Below are 12 point defects in crystals that contain silicon with their maximum atomic spin moment and maximum gap near the Fermi level. All values were calculated with PBE in SIESTA. Bear in mind that the structures were relaxed with a different method, PBEsol, before these runs.

```
crystal	crystal structure	defect	max. spin moment of an atom (μB)	max. gap near the Fermi level (eV)
Ge2SiN4	I-42d	25% In	0.17	1.575
SiGe5N8	I-4	Al-doped, cell of 28 atoms	0.09	2.338
Zn4SiGeO8	P3m1	N-doped, cell of 28 atoms	0.44	1.637
Si3GeO8	C2	Sb-doped, cell of 24 atoms	0.33	2.681
VCoNiSi3	R3m	Co-on-Si antisite (next to 3 Co and 1 Ni), cell of 24 atoms	0.99	0.251
Mg2SiSnN4	I-4	Sn vacancy, cell of 31 atoms	0.71	0.903
TiSi2Ge3N8	Pm	S-doped, cell of 42 atoms	0.43	1.786
Si5CN8	I-4	Si vacancy (site 2 of 2), cell of 55 atoms	0.54	1.513
ZnCdSiO4	I2_12_12_1	Cd vacancy, cell of 27 atoms	0.25	2.387
SiGeN2O	Cm	16.7% Al	0.24	3.227
LaLuSi2O7	C2	25% Al	0.25	4.695
Si2GeN4	I-42d	B-doped, cell of 28 atoms	0.12	3.184
```

In most cases a larger maximum gap near the Fermi level goes with a smaller maximum atomic spin moment, although there are exceptions. There are exceptions, such as LaLuSi2O7 with 25% Al compared with Al-doped SiGe5N8. The maximum gap near the Fermi level is larger for LaLuSi2O7 with 25% Al, at 4.695 eV rather than 2.338 eV, and yet the maximum atomic spin moment is larger, at 0.25 μB rather than 0.09 μB. There's a further case with Sb-doped Si3GeO8 and Ge2SiN4 with 25% In. Of the two, Sb-doped Si3GeO8 has the larger maximum gap near the Fermi level, 2.681 eV compared with 1.575 eV, but its maximum atomic spin moment of 0.33 μB is larger than the 0.17 μB of Ge2SiN4 with 25% In. The maximum atomic spin moment is largest for the Co-on-Si antisite in VCoNiSi3, at 0.99 μB, and smallest for Al-doped SiGe5N8, at 0.09 μB. Averaged over the 7 crystals that contain germanium, the maximum atomic spin moment is 0.26 μB. For the others it is 0.55 μB.